The table below lists the mean nearest-neighbour distance and minimum optical phonon frequency of 18 crystals that contain nickel, which I calculated with PBE in GPAW.

\begin{tabular}{lrrr}
\hline
crystal & structure & mean nearest-neighbour distance (Å) & min. optical phonon at Γ (cm⁻¹) \\
\hline
TaNiSi & half-Heusler & 2.455 & 230.9 \\
Al2NiRu & Heusler & 2.557 & 200.7 \\
NaNiO2 & C2/m & 2.021 & 178.7 \\
Fe2CoNi & P4/mmm & 2.471 & 174.4 \\
ScNiBi & half-Heusler & 2.706 & 172.0 \\
TaNi2 & I4/mmm & 2.601 & 170.3 \\
Al2NiCu & P4/mmm & 2.527 & 143.4 \\
Ni2W & I4/mmm & 2.529 & 135.0 \\
NbAl2Ni & I-4m2 & 2.691 & 128.0 \\
Ni2AuSn & Heusler & 2.688 & 128.0 \\
NiCuAgSn & F-43m & 2.727 & 121.3 \\
CeCdNi4 & F-43m & 2.633 & 108.3 \\
ScNi2 & cubic Laves & 2.584 & 108.0 \\
AlNiCu2 & P2/m & 2.519 & 91.7 \\
NiRuGe2 & Pmn2\_1 & 2.424 & 89.8 \\
HfNi2 & cubic Laves & 2.591 & 86.7 \\
Ni2Ge3 & P-3m1 & 2.505 & 64.4 \\
Ni2HgSi & P4/mmm & 2.503 & 59.8 \\
\hline
\end{tabular}

Of all entries, TaNiSi comes out with the highest minimum optical phonon frequency (230.9 cm⁻¹). The lowest minimum optical phonon frequency is that of Ni2HgSi, at 59.8 cm⁻¹. The minimum optical phonon frequency and the mean nearest-neighbour distance do not appear to be related in any clear way here.